**Formation energy, minimum optical phonon frequency and mean nearest-neighbour distance of crystals that contain sodium**

For 18 crystals that contain sodium, we calculated formation energy, minimum optical phonon frequency and mean nearest-neighbour distance with PBEsol in VASP. The results are in the table.

| crystal | formation energy (eV/atom) | min. optical phonon at Γ (cm⁻¹) | mean nearest-neighbour distance (Å) |
|---|---|---|---|
| NaLiO2 (P4/mmm) | -0.6420 | -120.0 | 2.217 |
| CsNa2CuS2 (P4mm) | -0.5350 | -65.0 | 2.565 |
| CsNa2CuSe2 (P4mm) | -0.5116 | -52.3 | 2.681 |
| Na3SbTe4 (I-43m) | -0.4814 | 23.3 | 2.943 |
| NaGaTe2 (I-42d) | -0.5328 | 29.5 | 2.737 |
| NaSnN (P6_3mc) | -0.1810 | 36.5 | 2.295 |
| BaNa2BrN (P4/mmm) | -0.6996 | 38.0 | 2.651 |
| Na3CaYSe4 (P-43m) | -1.2267 | 40.8 | 2.792 |
| BaNa2IN (P4/mmm) | -0.6188 | 48.4 | 2.713 |
| NaInS2 (Pna2_1) | -0.8607 | 48.7 | 2.526 |
| NaSi2 (P4_132) | 0.1104 | 63.6 | 2.613 |
| NaTi2BiO6 (P4mm) | -2.5221 | 67.3 | 1.959 |
| NaLiTa2O6 (Pmm2) | -2.7148 | 68.3 | 2.006 |
| Na2InPb (F-43m) | -0.1192 | 69.7 | 3.264 |
| Na3Au (Fm-3m) | -0.1201 | 72.1 | 3.129 |
| NaSbS2 (R-3m) | -0.6813 | 80.6 | 2.786 |
| KNa2As (Heusler) | -0.3618 | 98.1 | 3.173 |
| Na2AlCoO4 (C2/m) | -2.0078 | 192.9 | 2.020 |

Across the table, the minimum optical phonon frequency ranges from -120.0 cm⁻¹ for NaLiO2 to 192.9 cm⁻¹ for Na2AlCoO4. The minimum optical phonon frequency and the mean nearest-neighbour distance show no clear relation in this table.

The table lists phonon frequencies. A negative entry is an imaginary frequency. It shows that the structure is not stable in this form.